### A table of calculated mean nearest-neighbour distance and surface energy for films with (001) faces

Using MACE 0.3.16 and MACE-MPA-0, we determined the mean nearest-neighbour distance and surface energy of 7 films with (001) faces. The table summarizes these results.

```
crystal      crystal structure   film  mean nearest-neighbour distance (Å)  surface energy (J/m²)
PtBi2(001)                Pa-3  6.7 Å                                2.750                   0.45
Mg2Zn(001)                C2/c  5.0 Å                                2.933                   0.56
RuO2(001)               rutile  6.2 Å                                1.895                   1.60
Zn2Al5(001)               C2/m  8.3 Å                                2.751                   0.89
CoPt(001)                 Pmma  9.1 Å                                2.596                   1.76
TiNbN2(001)           I4_1/amd  8.6 Å                                2.091                   1.03
Pt(001)                    fcc  7.9 Å                                2.775                   1.99
```

The calculations placed Mg2Zn(001) at the top of the range in mean nearest-neighbour distance, with 2.933 Å, and RuO2(001) at the bottom, with 1.895 Å. The surface energy and the mean nearest-neighbour distance did not follow each other in any evident way.